**Summary of net spin moments per atom for crystals of space group C2/m**

The following table contains calculated values of the net spin moments per atom for 6 crystals of space group C2/m. The calculations were performed in Quantum ESPRESSO with PBE. The crystal structures used here had previously been relaxed with PBEsol. Unlike the other columns, the mean atomic mass derives from the chemical formula alone.

```
crystal	mean atomic mass (u)	net moment per atom (μB)
CsCrCl3	58	0.8
MnFe2	56	0.0
MgFeO2	28	0.0
VPt2Te2Se4	112	0.2
ScFeBi2O6	61	0.3
NaVO2	26	0.0
```

The data indicate that mean atomic mass and net spin moment per atom tend to increase together. A higher mean atomic mass is mostly accompanied by a larger net spin moment per atom. This does not hold for VPt2Te2Se4 and CsCrCl3. The mean atomic mass is 112 u for VPt2Te2Se4 and 58 u for CsCrCl3, whereas the net spin moment per atom is 0.2 μB for VPt2Te2Se4 and 0.8 μB for CsCrCl3, so that the net spin moment per atom of VPt2Te2Se4 is smaller.